## Band gap, volume per atom and formation energy of crystals that contain yttrium

The table lists the band gap, volume per atom and formation energy of 10 crystals that contain yttrium, calculated with LDA in CP2K.

```
crystal            structure  band gap (eV)  volume per atom (Å³)  formation energy (eV/atom)
La2Y2Si3               P-6m2          0.000                 29.84                     −0.3370
LaYTe6                  Amm2          0.000                 30.00                     −1.0353
YTiO3       cubic perovskite          0.000                 11.01                     −3.3831
YScN2               I4_1/amd          0.000                 12.46                     −2.2187
Y4Al4SiGe3              Amm2          0.000                 19.05                     −0.7302
Y2MgNiAg                Cmmm          0.000                 20.67                     −0.3881
YScInN3                 P2/m          1.001                 12.42                     −1.4840
Y2AlGaN4                Pmm2          1.109                 13.17                     −1.4068
YAlCO                 P6_3mc          1.323                 12.81                     −1.8104
YAl4BN6                 P3m1          2.029                 10.47                     −1.4213
```

A higher formation energy tends to go with a larger volume per atom. YAl4BN6 and YScN2 go against this tendency: YAl4BN6 has the higher formation energy (−1.4213 eV/atom against −2.2187 eV/atom), yet its volume per atom is smaller (10.47 Å³ against 12.46 Å³). Averaged over the 4 crystals that contain nitrogen, the volume per atom is 12.13 Å³. The remaining crystals average 20.56 Å³. YAl4BN6 shows the smallest volume per atom, 10.47 Å³, and LaYTe6 the largest, 30.00 Å³.